Band gap, ionisation energy and electron affinity for a set of films that contain barium

The band gap, ionisation energy and electron affinity given here for 10 films that contain barium are calculated values (PBE, VASP 6.6.1).

| crystal | crystal structure | film | band gap (eV) | ionisation energy (eV) | electron affinity (eV) |
|---|---|---|---|---|---|
| Ba2AgAuBi2(11-20) | P-6m2 | 10.0 Å | 0.317 | 3.542 | 3.23 |
| BaCd2BiSb(11-20) | P3m1 | 7.4 Å | 0.244 | 3.661 | 3.42 |
| BaAl2Si2(010) | Pnma | 8.5 Å | 0.455 | 3.682 | 3.23 |
| Ba2PbO4(001) | I4/mmm | 6.7 Å | 1.436 | 3.735 | 2.30 |
| BaAg2S2(11-20) | P-3m1 | 8.8 Å | 1.074 | 4.088 | 3.01 |
| BaSeS(010) | Cc | 9.9 Å | 1.246 | 4.369 | 3.12 |
| Ba2YNbO6(110) | Fm-3m | 6.0 Å | 2.248 | 4.971 | 2.72 |
| BaSn2PbO6(100) | I-42m | 8.8 Å | 1.028 | 5.726 | 4.70 |
| BaSrF4(100) | Pmn2_1 | 8.0 Å | 5.881 | 6.984 | 1.10 |
| BaF2(111) | fluorite | 18.0 Å | 6.096 | 7.212 | 1.12 |

For most pairs of crystals in the table, the one with the larger band gap also has the higher ionisation energy. An exception is Ba2PbO4(001): its band gap is larger than that of BaSn2PbO6(100) (1.436 eV against 1.028 eV), yet its ionisation energy is lower (3.735 eV against 5.726 eV). The highest ionisation energy in the table is found for BaF2(111), with 7.212 eV. The lowest ionisation energy is that of Ba2AgAuBi2(11-20), with 3.542 eV.